The table lists the work function and density of states near the Fermi level of 8 films with (100) faces, calculated with r2SCAN in the unnamed code. Geometries were taken from a prior relaxation with PBEsol.

| crystal | crystal structure | film | work function (eV) | DOS within 0.2 eV of the Fermi level (states/eV per atom) |
|---|---|---|---|---|
| PdPt4(100) | C2/m | 8.0 Å | 5.5 | 1.555 |
| IrRu(100) | C2/m | 4.4 Å | 5.3 | 1.419 |
| CoRh(100) | – | 8 Å, Co at the surface | 5.0 | 0.912 |
| ZrHf4C5(100) | C2/m | 4.7 Å | 4.0 | 0.798 |
| YGa3Pt(100) | I-4m2 | 4.1 Å | 4.2 | 0.650 |
| ZrHfTi2N2(100) | Cmmm | 7.0 Å | 3.6 | 0.568 |
| VReSi4(100) | C2/m | 11.5 Å | 4.6 | 0.435 |
| VO2(100) | – | 9 Å, O at the surface | 6.0 | 0.323 |

No clear connection between the density of states near the Fermi level and the work function appears in these data. The work function is largest for VO2(100) (6.0 eV) and smallest for ZrHfTi2N2(100) (3.6 eV).